**Calculated Poisson's ratio and elastic constant C11 for crystals of space group P-3m1**

Using tblite with GFN1-xTB, the Poisson's ratio and elastic constant C11 of 10 crystals of space group P-3m1 were calculated, and they are listed in the following table. The mean atomic mass is taken from the formula, so it is not an output of the calculations.

| crystal | mean atomic mass (u) | Poisson's ratio | C11 (GPa) |
|---|---|---|---|
| Ti3CN2 | 30.6 | 0.3004 | 402.21 |
| GeSn | 95.7 | 0.3907 | 65.02 |
| W2Se3S | 106.1 | 0.2190 | 187.93 |
| SiGe | 50.4 | 0.2924 | 137.86 |
| SiSn5 | 103.6 | 0.3769 | 82.72 |
| SiSn | 73.4 | 0.3724 | 73.52 |
| SiC5 | 14.7 | 0.1968 | 732.45 |
| LiW3S6 | 75.1 | 0.2570 | 173.08 |
| WSeS | 98.3 | 0.2325 | 194.01 |
| Al3AsP2 | 36.3 | 0.3032 | 137.84 |

The highest elastic constant C11 belongs to SiC5, at 732.45 GPa, while GeSn has the lowest, at 65.02 GPa. As a tendency, the elastic constant C11 decreases as the Poisson's ratio increases, so crystals with a higher Poisson's ratio mostly show a lower elastic constant C11. The tendency does not hold for Ti3CN2 and W2Se3S. Although the Poisson's ratio of Ti3CN2 is higher (0.3004 against 0.2190), its elastic constant C11 is higher (402.21 GPa against 187.93 GPa). Taking the 3 crystals that contain tin separately, their mean elastic constant C11 is 73.75 GPa, compared with 280.77 GPa for the remaining crystals.